# Formation energy, density of states near the Fermi level and minimum optical phonon frequency of crystals that contain tungsten: calculated values

The following table gives calculated values of the formation energy, density of states near the Fermi level and minimum optical phonon frequency for 15 crystals that contain tungsten. All calculations were carried out with PBE in CP2K.

| crystal | structure | formation energy (eV/atom) | DOS within 0.2 eV of the Fermi level (states/eV per atom) | min. optical phonon at Γ (cm⁻¹) |
|---|---|---|---|---|
| TiTaW2 | Pmmm | -0.0038 | 1.212 | 126 |
| RuWGe2 | Heusler | 0.2554 | 1.185 | 56 |
| Ti2W3 | C2/m | -0.0047 | 1.108 | 118 |
| Ta2W | P-3m1 | -0.0518 | 0.982 | 118 |
| Nb2W | P-3m1 | -0.0159 | 0.918 | 143 |
| AlFe2W | Heusler | -0.1668 | 0.774 | 183 |
| WSiC2 | P-4m2 | 0.4192 | 0.684 | 197 |
| AlW | WC type | 0.0264 | 0.615 | 177 |
| TaRh6W | P4/mmm | -0.4112 | 0.574 | 99 |
| Ta2W3 | C2/m | -0.0669 | 0.565 | 125 |
| NbWO4 | Cmmm | -2.1647 | 0.500 | 124 |
| AlCo2W | P4/mmm | -0.2399 | 0.476 | 151 |
| WMoN2 | P-3m1 | -0.3753 | 0.446 | 134 |
| CuWO3 | cubic perovskite | -1.3238 | 0.239 | -59 |
| WC | WC type | -0.2445 | 0.140 | 576 |

The minimum optical phonon frequency ranged from -59 cm⁻¹ for CuWO3 to 576 cm⁻¹ for WC. No clear relation between the formation energy and the minimum optical phonon frequency appeared in this table. The crystals AlCo2W and WC had nearly the same formation energy, -0.2399 eV/atom and -0.2445 eV/atom, but clearly different values of the minimum optical phonon frequency: 151 cm⁻¹ and 576 cm⁻¹. Where the table gave a negative phonon frequency, the mode was imaginary in fact. Its presence meant that this form of the structure was not stable.